**Crystals that contain tin: density and mean nearest-neighbour distance**

The table lists density and mean nearest-neighbour distance for 9 crystals that contain tin. All values were calculated with rev-vdW-DF2 in VASP.

| crystal | density (g/cm³) | mean nearest-neighbour distance (Å) |
|---|---|---|
| PtSn2Se2S4 (P-3m1) | 5.959 | 2.5680 |
| GeSnSeS (Pm) | 5.205 | 2.5539 |
| SnPbO2 (P2_1/m) | 7.720 | 2.2292 |
| ZnSn2F6 (Immm) | 5.122 | 2.1572 |
| SnO (Cmce) | 6.222 | 2.1618 |
| SnC (WC type) | 7.386 | 2.4568 |
| GeSnSeS (P2_1/m) | 5.209 | 2.5614 |
| Ge6Sn2Se7S (Cm) | 5.432 | 2.5816 |
| NiSnI6 (R3) | 5.517 | 2.7578 |

Of all entries, NiSnI6 has the largest mean nearest-neighbour distance (2.7578 Å) and ZnSn2F6 the smallest (2.1572 Å). In this table, the density does not follow the mean nearest-neighbour distance in any clear way. A close match in mean nearest-neighbour distance is found for ZnSn2F6 and SnO, at 2.1572 Å and 2.1618 Å. In density they are clearly apart, at 5.122 g/cm³ and 6.222 g/cm³.